Maximum zone-centre phonon frequency without LO shift and product of resistivity and mean free path for crystals of three elements

Unnamed-code calculations with PBEsol gave the maximum zone-centre phonon frequency without LO shift and product of resistivity and mean free path of the 10 crystals of three elements tabulated below.

```
crystal   structure  max. phonon at Γ, no LO shift (cm⁻¹)  resistivity × mean free path (×10⁻¹⁶ Ω m²)
CaSn2Sb2      P-3m1                                 120.8                                        22.9
InAu2Sn        P3m1                                 138.0                                        10.2
La2SiGe        Amm2                                 262.6                                        16.7
Al2NiRh     Heusler                                 334.9                                         7.4
MoSiGe       P4/nmm                                 400.0                                        52.9
PdSiGe       P4/nmm                                 408.7                                         7.7
TaWSi          P3m1                                 416.0                                        10.7
NbAlC2        P-6m2                                 594.2                                        48.2
TiMoN2          R3m                                 607.3                                        29.0
Ti2GaN          R3m                                 615.8                                        15.1
```

Of these crystals, MoSiGe has the largest product of resistivity and mean free path, at 52.9 ×10⁻¹⁶ Ω m², and Al2NiRh the smallest product of resistivity and mean free path, at 7.4 ×10⁻¹⁶ Ω m². In this table, the product of resistivity and mean free path does not follow the maximum zone-centre phonon frequency without LO shift in any clear way.